Shear modulus and bulk modulus for a set of crystals of space group P3m1 that contain carbon

Calculations with MACE-MPA-0 in MACE 0.3.16 supply the shear modulus and bulk modulus of 13 crystals of space group P3m1 that contain carbon, and these values make up the table below.

```
crystal	shear modulus (GPa)	bulk modulus (GPa)
GePbC	10.96	57.4
ZrWC2	25.21	192.1
TiNb2SiC4	45.50	154.4
ZrTaC	48.86	158.0
Si5GeSnC5	74.75	143.4
WSiC2	84.12	165.5
Si7C5	92.13	137.5
TaV4CN4	107.03	282.9
HfTa3Al2C2	109.82	185.8
TaSi4C5	113.22	204.7
Ti2MnCN2	144.12	172.1
Si7GeC8	153.94	210.3
Zr2HfCN2	162.18	259.5
```

The bulk modulus is highest for TaV4CN4, which reaches 282.9 GPa, and lowest for GePbC, which has 57.4 GPa. A general tendency may be observed here: the higher the shear modulus, the higher, as a rule, the bulk modulus. Consider, as a counterexample, Si7C5 and ZrWC2. The shear modulus is 92.13 GPa for Si7C5 and 25.21 GPa for ZrWC2, whereas the bulk modulus is 137.5 GPa and 192.1 GPa, so the bulk modulus of Si7C5 is lower despite its higher shear modulus. The mean bulk modulus is 238.2 GPa among the 3 crystals that contain nitrogen and 160.9 GPa among the rest.